Here we have 15 films with (110) faces, and for each one the table lists the mean nearest-neighbour distance and surface energy, all calculated with PET-OMat-S in UPET.

```json
[
  {"crystal": "ZnO(110)", "crystal structure": "rock salt", "film": "10.6 Å", "mean nearest-neighbour distance (Å)": 2.0969, "surface energy (J/m²)": 1.4},
  {"crystal": "Y4TaN5(110)", "crystal structure": "I4", "film": "10.5 Å", "mean nearest-neighbour distance (Å)": 2.2163, "surface energy (J/m²)": 1.4},
  {"crystal": "MnAlNi2(110)", "crystal structure": "Heusler", "film": "4.0 Å", "mean nearest-neighbour distance (Å)": 2.4523, "surface energy (J/m²)": 1.8},
  {"crystal": "Li3Ag(110)", "crystal structure": "Fm-3m", "film": "11.3 Å", "mean nearest-neighbour distance (Å)": 2.7275, "surface energy (J/m²)": 0.5},
  {"crystal": "Li2AuSn(110)", "crystal structure": "F-43m", "film": "6.8 Å", "mean nearest-neighbour distance (Å)": 2.6948, "surface energy (J/m²)": 0.6},
  {"crystal": "WSiGe(110)", "crystal structure": "I4mm", "film": "9.2 Å", "mean nearest-neighbour distance (Å)": 2.5747, "surface energy (J/m²)": 1.7},
  {"crystal": "MgF2(110)", "crystal structure": "rutile", "film": "6.5 Å", "mean nearest-neighbour distance (Å)": 1.9509, "surface energy (J/m²)": 0.6},
  {"crystal": "NbNiSi(110)", "crystal structure": "half-Heusler", "film": "10.0 Å", "mean nearest-neighbour distance (Å)": 2.3988, "surface energy (J/m²)": 1.8},
  {"crystal": "MnAl(110)", "crystal structure": "P4/mmm", "film": "11.6 Å", "mean nearest-neighbour distance (Å)": 2.6029, "surface energy (J/m²)": 1.8},
  {"crystal": "AgGaS2(110)", "crystal structure": "I-42d", "film": "8.2 Å", "mean nearest-neighbour distance (Å)": 2.3175, "surface energy (J/m²)": 0.3},
  {"crystal": "LaIrP(110)", "crystal structure": "I4_1md", "film": "5.8 Å", "mean nearest-neighbour distance (Å)": 2.5247, "surface energy (J/m²)": 1.0},
  {"crystal": "Si(110)", "crystal structure": "I4_1/amd", "film": "10.2 Å", "mean nearest-neighbour distance (Å)": 2.4552, "surface energy (J/m²)": 1.1},
  {"crystal": "GeSnSe2(110)", "crystal structure": "Cmc2_1", "film": "12.5 Å", "mean nearest-neighbour distance (Å)": 2.6486, "surface energy (J/m²)": 0.2},
  {"crystal": "CrRu2Si(110)", "crystal structure": "Heusler", "film": "8.3 Å", "mean nearest-neighbour distance (Å)": 2.5006, "surface energy (J/m²)": 2.4},
  {"crystal": "Al2CoRu(110)", "crystal structure": "P4/mmm", "film": "6.2 Å", "mean nearest-neighbour distance (Å)": 2.4986, "surface energy (J/m²)": 2.1}
]
```

There is no obvious connection in this table between the surface energy of a crystal and its mean nearest-neighbour distance.